# Table of electronic permittivity, birefringence and band gap for crystals that contain selenium

Listed below are the calculated electronic permittivity, birefringence and band gap of 6 crystals that contain selenium. All values come from LDA calculations carried out in VASP. The geometries used here come from a relaxation carried out beforehand with r2SCAN.

```json
[
  {"crystal": "Ba2CdSe2F2 (P-4m2)", "electronic relative permittivity": 5.10, "birefringence, extraordinary less ordinary index": -0.25, "band gap (eV)": 1.684},
  {"crystal": "Sr2CdSe2F2 (P-4m2)", "electronic relative permittivity": 5.13, "birefringence, extraordinary less ordinary index": -0.26, "band gap (eV)": 1.680},
  {"crystal": "Mg6SeS5 (P-62m)", "electronic relative permittivity": 5.74, "birefringence, extraordinary less ordinary index": 0.01, "band gap (eV)": 3.023},
  {"crystal": "BaYSe2F (P4/mmm)", "electronic relative permittivity": 5.83, "birefringence, extraordinary less ordinary index": -0.40, "band gap (eV)": 1.426},
  {"crystal": "Mg6Se5S (P-62m)", "electronic relative permittivity": 6.56, "birefringence, extraordinary less ordinary index": 0.00, "band gap (eV)": 2.320},
  {"crystal": "MgSe (NiAs type)", "electronic relative permittivity": 6.77, "birefringence, extraordinary less ordinary index": 0.00, "band gap (eV)": 2.193}
]
```

- Among these crystals, the birefringence of Mg6SeS5 is the highest, at 0.01. That of BaYSe2F is the lowest, at -0.40.
- Crystals with a larger band gap tend to have a higher birefringence as well.
- Separating the 3 crystals that contain fluorine from the rest gives a mean birefringence of -0.30 for the former and 0.00 for the latter.